**Band gap, ionisation energy and electron affinity across a set of sheets that contain tellurium**

This update covers 11 sheets that contain tellurium, with the band gap, ionisation energy and electron affinity of each calculated with PBE in GPAW with local orbitals.

| crystal | band gap (eV) | ionisation energy (eV) | electron affinity (eV) |
|---|---|---|---|
| GeSnBi2Sb2Te8 | 0.6 | 4.7 | 4.023 |
| BiSb3Te6 | 0.8 | 4.9 | 4.176 |
| Sb2Te3 | 0.8 | 4.7 | 3.957 |
| GeTe | 0.9 | 4.2 | 3.311 |
| MoTe2 | 1.0 | 4.8 | 3.757 |
| WTeSe | 1.2 | 4.7 | 3.495 |
| WMoTe2Se2 | 1.2 | 4.8 | 3.590 |
| Mo3Te2Se4 | 1.3 | 5.0 | 3.767 |
| In6TeSe3S2 | 1.5 | 5.7 | 4.208 |
| Ga6TeSe3S2 | 2.0 | 5.5 | 3.592 |
| Al6TeSe3S2 | 2.0 | 5.6 | 3.567 |

On the whole, the band gap follows the ionisation energy upward, although some crystals may not fit the trend. A case that breaks the pattern is BiSb3Te6 next to WTeSe. Its ionisation energy is higher, 4.9 eV compared with 4.7 eV, and still its band gap is smaller, 0.8 eV compared with 1.2 eV. The ionisation energy is highest for In6TeSe3S2 and lowest for GeTe, with values of 5.7 eV and 4.2 eV. The mean ionisation energy is 5.6 eV among the 3 crystals that contain sulfur and 4.7 eV among those that don't.